## How point defects in crystals that contain germanium differ in change in volume per atom and distance to the site's neighbours

Here are 13 point defects in crystals that contain germanium, with their change in volume per atom and distance to the site's neighbours as calculated with MACE-MPA-0 using MACE 0.3.16.

\begin{tabular}{lrrrr}
\hline
crystal & crystal structure & defect & change in volume (\%) & mean distance to neighbours (Å) \\
\hline
GeTe & R3m & Sn-doped, cell of 54 atoms & 0.65 & 3.16 \\
Al3Pd4Ge & R3 & Si-doped, cell of 32 atoms & -0.63 & 2.79 \\
SiGe2Pb & P-4m2 & Bi-doped, cell of 32 atoms & 3.15 & 2.77 \\
SiGe2 & P3m1 & 3.12\% In & 1.16 & 2.56 \\
SiGe4Sn3 & P-43m & 25\% P & -2.90 & 2.56 \\
SiGe2Sn & P3m1 & Al-doped, cell of 36 atoms & -1.10 & 2.50 \\
Ge & R-3 & 12.5\% Mn, +2.4\% biaxial strain in the (0001) plane & -17.68 & 2.45 \\
Fe2CoGe & F-43m & Si-doped, cell of 32 atoms & -0.80 & 2.44 \\
Si3Ge7 & R3m & Ga-doped, cell of 30 atoms & 0.04 & 2.43 \\
Si3Ge5 & P3m1 & P-doped, cell of 48 atoms & -0.47 & 2.38 \\
Si3GeSnC3 & Cm & 8.33\% P & 0.40 & 2.12 \\
Si5GeN8 & Pm & S-doped, cell of 28 atoms & 3.50 & 2.11 \\
SiGe5N8 & Cc & O-doped, cell of 28 atoms & 0.77 & 1.93 \\
\hline
\end{tabular}

- Sn-doped GeTe tops the list for distance to the site's neighbours with 3.16 Å, while O-doped SiGe5N8 comes last with 1.93 Å.
- As for change in volume per atom and distance to the site's neighbours, the table gives no sign that one tracks the other.
- On average, the distance to the site's neighbours comes to 2.37 Å for the 9 crystals that contain silicon, and to 2.71 Å for the rest.